**Results for films with (010) faces: mean nearest-neighbour distance, ionisation energy, electron affinity and band gap**

The table below covers 15 films with (010) faces. Its columns give the mean nearest-neighbour distance, ionisation energy, electron affinity and band gap. None of these values was measured. They come from PBEsol calculations in VASP 6.6.1.

\begin{tabular}{lrrrrrr}
\hline
crystal & crystal structure & film & mean nearest-neighbour distance (Å) & ionisation energy (eV) & electron affinity (eV) & band gap (eV) \\
\hline
TiO2(010) & Pbca & 4.6 Å & 1.82 & 8.083 & 4.71 & 3.4 \\
AlGa2B3N6(010) & Cm & 4.3 Å & 1.58 & 4.986 & 4.39 & 0.6 \\
Al2GaInP4(010) & Cm & 7.9 Å & 2.36 & 5.557 & 4.26 & 1.3 \\
PbSnS2(010) & Amm2 & 8.1 Å & 2.62 & 5.220 & 4.20 & 1.0 \\
Al2GaInS6(010) & Cm & 5.5 Å & 2.25 & 6.057 & 4.19 & 1.9 \\
LiInSe2(010) & Pna2\_1 & 8.4 Å & 2.51 & 6.037 & 4.14 & 1.9 \\
Al2AsP(010) & Pmc2\_1 & 6.8 Å & 2.38 & 5.365 & 4.01 & 1.4 \\
CuAgS(010) & Pnma & 5.9 Å & 2.23 & 5.369 & 3.97 & 1.4 \\
GeSnS2(010) & Cm & 5.9 Å & 2.43 & 4.378 & 3.95 & 0.4 \\
GaIn3P4(010) & Cm & 8.1 Å & 2.43 & 5.412 & 3.79 & 1.6 \\
BiSbTe4(010) & C2/m & 4.6 Å & 2.81 & 3.997 & 3.62 & 0.4 \\
BiSb3Te4Se2(010) & Cm & 4.2 Å & 2.70 & 4.827 & 3.57 & 1.3 \\
BaSbBr(010) & Fdd2 & 5.1 Å & 2.91 & 3.648 & 2.73 & 0.9 \\
Sc3AlN4(010) & P2\_1/m & 4.6 Å & 1.97 & 3.590 & 2.45 & 1.1 \\
ScAlN2(010) & Cm & 15.4 Å & 1.92 & 3.966 & 2.10 & 1.9 \\
\hline
\end{tabular}

In most cases a higher ionisation energy goes with a larger electron affinity. LiInSe2(010) and AlGa2B3N6(010) break the pattern. LiInSe2(010) has the higher ionisation energy, at 6.037 eV against 4.986 eV. Its electron affinity, 4.14 eV, is smaller than the 4.39 eV of AlGa2B3N6(010).

Of all crystals here, TiO2(010) has the largest electron affinity: 4.71 eV. ScAlN2(010) has the smallest electron affinity: 2.10 eV. Here is a pair with almost the same ionisation energy: BiSbTe4(010) at 3.997 eV, ScAlN2(010) at 3.966 eV. The electron affinity tells them apart. It is 3.62 eV for BiSbTe4(010) and 2.10 eV for ScAlN2(010).